## Minimum direct gap and effective hole mass of selected crystals that contain sulfur

For 8 crystals that contain sulfur I calculated minimum direct gap and effective hole mass with r2SCAN+rVV10. The runs were done in VASP 6.6.1, and the results are in the table.

\begin{tabular}{lrrr}
\hline
crystal & structure & minimum direct gap (eV) & hole mass (mₑ) \\
\hline
CS2 & Pa-3 & 3.468 & 1.589 \\
Ca2SO & P4/mmm & 2.720 & 0.771 \\
SnPS3 & R-3 & 1.942 & 0.681 \\
Sn3SeS5 & P3m1 & 1.626 & 0.555 \\
PtSnS4 & C2/m & 1.544 & 0.532 \\
MgSnS2 & P4mm & 1.544 & 0.761 \\
PtSn2Se3S3 & Cm & 1.432 & 0.657 \\
SnPbSeS & Amm2 & 1.007 & 0.169 \\
\hline
\end{tabular}

- Crystals with a larger effective hole mass tend to have a larger minimum direct gap as well, though not without exceptions.
- The tendency breaks for MgSnS2 and Sn3SeS5. Although the effective hole mass of MgSnS2 (0.761 mₑ) is larger than that of Sn3SeS5 (0.555 mₑ), the minimum direct gap of MgSnS2 (1.544 eV) is smaller than that of Sn3SeS5 (1.626 eV).
- With effective hole mass at 0.771 mₑ and 0.761 mₑ, Ca2SO and MgSnS2 are almost equal there, yet their minimum direct gap differs: 2.720 eV against 1.544 eV.
- For the 3 entries that contain selenium, the average minimum direct gap comes to 1.355 eV, and for the remainder to 2.244 eV.
- The largest minimum direct gap in the table belongs to CS2 (3.468 eV), the smallest to SnPbSeS (1.007 eV).